# Ionisation energy and minimum direct gap across films that contain antimony

I ran PBE+D3(BJ) calculations in SIESTA 5.4.2 for 9 films that contain antimony. The table gives their ionisation energy and minimum direct gap. Before these calculations, the structures were relaxed with PBE.

```
crystal	crystal structure	film	ionisation energy (eV)	minimum direct gap (eV)
Ga5Sb2As3(010)	Cm	6.3 Å	4.76	0.633
GaIn2Sb2As(010)	Cm	6.7 Å	4.65	0.788
AlGa2Sb2As(010)	Imm2	8.6 Å	4.56	0.876
Ga4InSb5(11-20)	R3m	8.9 Å	4.45	0.893
GaAlSb2(010)	Pmc2_1	7.6 Å	4.62	0.905
Sb4Te5Se(010)	Cm	8.5 Å	4.84	1.047
Al2Ga3Sb5(100)	I-4m2	4.4 Å	4.81	1.116
In4SbAs3(11-20)	P3m1	4.4 Å	5.11	1.761
Al4SbAsP2(010)	Cm	4.1 Å	5.50	2.068
```

The ionisation energy ranges from 4.45 eV for Ga4InSb5(11-20) to 5.50 eV for Al4SbAsP2(010). Crystals with a larger minimum direct gap mostly have a higher ionisation energy as well. It is a tendency, not a strict rule. Against this, Ga4InSb5(11-20) has a larger minimum direct gap than Ga5Sb2As3(010) (0.893 eV against 0.633 eV). Its ionisation energy, 4.45 eV, is lower than that of Ga5Sb2As3(010), 4.76 eV.